Below you'll find change in volume per atom, distance to the site's neighbours and substitution energy for 11 phosphorus-doped crystals that contain antimony. These are calculated values (MACE-MPA-0, run in MACE 0.3.16).

```
crystal   crystal structure                                                               defect  change in volume (%)  mean distance to neighbours (Å)  substitution energy (eV)
Li3SbTe4              P-43m                                            P-doped, cell of 32 atoms                  −2.4                             2.53                       1.5
GeSb2Te4               R-3m                                            P-doped, cell of 28 atoms                  −2.2                             2.88                       1.0
AgSbS                  Pnma                                            P-doped, cell of 24 atoms                  −0.5                             2.45                       0.7
Cu2Sb                P4/nmm                                            P-doped, cell of 24 atoms                  −2.5                             2.61                       0.3
Cu4SbAs                P4mm  P-doped, +2.25% biaxial strain in the (001) plane, cell of 24 atoms                  −0.8                             2.65                       0.2
Ga2SbAs                 R3m                                            P-doped, cell of 28 atoms                  −1.0                             2.44                       0.0
Mo3Sb7                Im-3m                                            P-doped, cell of 40 atoms                  −0.9                             2.82                       0.0
Al2SbAs                P3m1                                            P-doped, cell of 36 atoms                  −0.7                             2.43                      −0.1
Ga5SbAs4                 Cm                                            P-doped, cell of 30 atoms                  −0.9                             2.40                      −0.2
Al4SbAs3                R3m                                            P-doped, cell of 32 atoms                  −0.8                             2.41                      −0.2
GaSb            zinc blende                                            P-doped, cell of 32 atoms                  −2.3                             2.43                      −0.3
```

As a rule, a higher substitution energy goes along with a larger distance to the site's neighbours in this table, though it doesn't hold for every pair. A case that breaks the pattern is P-doped AgSbS. Its substitution energy is higher than that of P-doped Mo3Sb7 (0.7 eV vs. 0.0 eV), and still its distance to the site's neighbours is smaller, 2.45 Å against 2.82 Å for P-doped Mo3Sb7. P-doped Li3SbTe4 also goes against the trend when compared with P-doped Cu4SbAs. Its substitution energy is higher at 1.5 eV against 0.2 eV, while its distance to the site's neighbours is smaller at 2.53 Å against 2.65 Å. Taking the 3 crystals that contain gallium as one group, their mean distance to the site's neighbours is 2.42 Å, while the other crystals average 2.60 Å. The defects are neutral, and their energies refer to atoms exchanged with the pure elements.